Maximum atomic spin moments of crystals that contain oxygen

For this exercise I calculated the maximum atomic spin moments of 17 crystals that contain oxygen with SCAN, running VASP, and collected the results in the table below. All calculations start from structures relaxed with another method, PBEsol. Unlike the other columns, the mean atomic mass needs no calculation beyond the formula.

```
crystal             mean atomic mass (u)  max. spin moment of an atom (μB)
ScFeBiSbO6 (R3)                    52.75                               4.1
Sr2IrS2O2 (I4/mmm)                 66.23                               0.6
Gd2WSiO8 (I-4)                     54.53                               6.8
Gd2O3 (P-3m1)                      72.50                               6.8
BaZrFe2O6 (R3)                     43.62                               4.0
Ti3VO8 (C2/m)                      26.88                               0.9
Mg2Cu3O5 (I-4m2)                   31.92                               0.6
Sr2VSbO6 (P4/mmm)                  44.39                               1.6
CaRuPbBiO6 (F-43m)                 65.33                               0.0
BaHfFe2O6 (R3)                     52.35                               4.0
Fe2PbS2O (Pmmn)                    66.50                               3.4
Mn3ZnO4 (R-3m)                     36.77                               4.5
VO2 (P4_2/mnm)                     27.65                               1.1
LiMnPO4 (Pnma)                     22.41                               4.6
Ti2VWO8 (C222)                     38.21                               2.0
MnCoO3 (R-3)                       32.37                               2.6
Hf2TiVO8 (Cmm2)                    48.65                               1.0
```

Sorting the table by mean atomic mass does not bring the maximum atomic spin moment values into any recognizable order. I split the table into the 5 crystals that contain vanadium and the remaining ones. Their mean maximum atomic spin moments are 1.3 μB and 3.5 μB.